Below are the mean nearest-neighbour distance and ionisation energy of 10 films that contain phosphorus. They were calculated, not measured. The method was PBEsol, and the program was Quantum ESPRESSO.

```
crystal            crystal structure    film  mean nearest-neighbour distance (Å)  ionisation energy (eV)
Ga5Sb2As2P(11-20)                R3m   4.1 Å                               2.4154                    5.12
AlP(110)                 zinc blende  15.5 Å                               2.3483                    5.72
AlGa3As3P(11-20)                 R3m   6.0 Å                               2.4059                    5.19
AlIn2P3(010)                      Cc   6.1 Å                               2.4013                    5.41
Al3In2As4P(010)                 Imm2   8.2 Å                               2.4613                    5.14
GaIn4AsP4(010)                    Cm   4.1 Å                               2.4274                    5.37
ZnSnP2(110)                    I-42d   6.0 Å                               2.3783                    5.18
ZnSiP2(11-20)                    R3m   3.8 Å                               2.1956                    5.87
Ga2PN(11-20)                     R3m   5.3 Å                               2.0099                    5.21
In3As2P(11-20)                  P3m1   8.5 Å                               2.5725                    5.01
```

Crystals with a higher ionisation energy mostly have a smaller mean nearest-neighbour distance. GaIn4AsP4(010) does not fit this pattern when set beside ZnSnP2(110). Its ionisation energy is higher, 5.37 eV against 5.18 eV. Its mean nearest-neighbour distance is larger, 2.4274 Å against 2.3783 Å. No crystal in the table exceeds the ionisation energy of ZnSiP2(11-20), which is 5.87 eV. None falls below that of In3As2P(11-20), which is 5.01 eV.